Computed density, mean nearest-neighbour distance, lattice parameter c and minimum direct gap of crystals of space group Cmcm that contain arsenic

The values in this table are density, mean nearest-neighbour distance, lattice parameter c and minimum direct gap for 6 crystals of space group Cmcm that contain arsenic, calculated in VASP 6.6.1 at the PBE level.

| crystal | density (g/cm³) | mean nearest-neighbour distance (Å) | c (Å) | minimum direct gap (eV) |
|---|---|---|---|---|
| TaAsO4 | 6.4 | 1.894 | 6.2092 | 1.8 |
| BiAsO4 | 5.9 | 1.823 | 7.7729 | 2.3 |
| Cs2PdAs2 | 4.9 | 2.933 | 6.4630 | 1.0 |
| NbAsO4 | 4.7 | 1.893 | 6.2071 | 1.4 |
| AsPO4 | 3.7 | 1.637 | 6.8905 | 1.5 |
| K2CuAs | 3.1 | 2.892 | 5.9596 | 1.1 |

- The largest minimum direct gap in the table belongs to BiAsO4 (2.3 eV), and the smallest to Cs2PdAs2 (1.0 eV).
- The minimum direct gap and the mean nearest-neighbour distance broadly run in opposite directions here. A larger minimum direct gap usually means a smaller mean nearest-neighbour distance, though not in every case.
- TaAsO4 goes against this. Its minimum direct gap is larger than that of NbAsO4 (1.8 eV against 1.4 eV), yet its mean nearest-neighbour distance is larger (1.894 Å against 1.893 Å).